Crystals of space group C2/c: calculated minimum optical phonon frequency and maximum zone-centre phonon frequency without LO shift

This table gives the minimum optical phonon frequency and maximum zone-centre phonon frequency without LO shift of 7 crystals of space group C2/c, as obtained from PBE calculations carried out in VASP.

| crystal | min. optical phonon at Γ (cm⁻¹) | max. phonon at Γ, no LO shift (cm⁻¹) |
|---|---|---|
| CsBiO2 | 41.2 | 533.64 |
| PtP2 | 99.2 | 467.57 |
| K3GaP2 | 14.6 | 461.91 |
| SiSn | 56.9 | 457.32 |
| KMnS2 | 52.4 | 455.23 |
| NiP2 | 107.2 | 446.06 |
| PdP2 | 115.4 | 443.16 |

- In most cases, a higher minimum optical phonon frequency goes together with a lower maximum zone-centre phonon frequency without LO shift.
- The trend does not hold for PtP2 and KMnS2. Although PtP2 has the higher minimum optical phonon frequency of the two (99.2 cm⁻¹ against 52.4 cm⁻¹), its maximum zone-centre phonon frequency without LO shift is higher than that of KMnS2 (467.57 cm⁻¹ against 455.23 cm⁻¹).
- At the two ends of the range in minimum optical phonon frequency are PdP2, with 115.4 cm⁻¹, and K3GaP2, with 14.6 cm⁻¹.